The table below covers 10 films with (010) faces. For each one it gives the density of states near the Fermi level and work function as I computed them with r2SCAN+rVV10 in the unnamed code. Before these calculations, the geometries had already been relaxed with r2SCAN.

```
crystal          crystal structure    film  DOS within 0.2 eV of the Fermi level (states/eV per atom)  work function (eV)
TiRuO4(010)                   Cmmm  13.2 Å                                                        0.3                 6.0
NiPt3Si4(010)               P2_1/m   8.8 Å                                                        0.3                 5.0
Sc2Pt3Si2(010)                Pbam  13.0 Å                                                        0.4                 3.7
TiNbCN(010)                   C2/m   7.7 Å                                                        0.4                 3.5
Ni3Ag2Sn2(010)                  Cm   8.0 Å                                                        0.6                 4.6
Ni3Sn3Bi(010)                   Cm   6.1 Å                                                        0.6                 4.5
Fe6Co5Ni(010)                 Cmmm  17.8 Å                                                        0.6                 5.0
Nb4CN(010)                  P2_1/m   4.7 Å                                                        0.7                 3.6
HfCoNiSi2(010)                C2/m   7.4 Å                                                        0.8                 4.8
ZrHfCo4Si4(010)               C2/m   7.4 Å                                                        0.9                 4.6
```

The mean density of states near the Fermi level is 0.8 states/eV per atom among the 3 crystals that contain cobalt, against 0.5 states/eV per atom among those that don't. For these entries the density of states near the Fermi level and the work function look unrelated, at least without a clear trend one way or the other.